# Computed substitution energy and change in volume per atom for a set of point defects in crystals that contain silicon

The table below lists the substitution energy and change in volume per atom of 7 point defects in crystals that contain silicon. All values were calculated with MACE-MPA-0 using MACE.

\begin{tabular}{lrrrr}
\hline
crystal & crystal structure & defect & substitution energy (eV) & change in volume (\%) \\
\hline
Y2Si2O7 & C2/m & In-doped, cell of 44 atoms & 5.50 & -1.01 \\
SiGe & zinc blende & H-doped, cell of 54 atoms & 2.08 & -0.45 \\
Ga2CuSiN4 & P-6m2 & B-doped, cell of 32 atoms & 3.30 & -0.19 \\
TiSi2O6 & C2 & Er-doped, cell of 36 atoms & 1.20 & -0.14 \\
WSi2 & I4/mmm & Mo-doped, −1.2\% biaxial strain in the (001) plane, cell of 27 atoms & -0.43 & 0.03 \\
Si3SnO8 & Pmmm & Al-doped, cell of 36 atoms & 0.12 & 0.48 \\
Si4Ge & R3m & Sb-doped, cell of 30 atoms & 0.63 & 1.81 \\
\hline
\end{tabular}

If we compare the change in volume per atom with the substitution energy, we see a general tendency for a larger change in volume per atom to come with a lower substitution energy. We should not read too much into this tendency. For Sb-doped Si4Ge the change in volume per atom is 1.81 % and for Mo-doped WSi2 it is 0.03 %, so Sb-doped Si4Ge has the larger change in volume per atom. Its substitution energy, however, is higher, at 0.63 eV against −0.43 eV. The substitution energy of In-doped Y2Si2O7, 5.50 eV, is the highest in the table, while that of Mo-doped WSi2, −0.43 eV, is the lowest. Here we consider neutral defects only, and the energies assume that atoms are exchanged with the pure elements.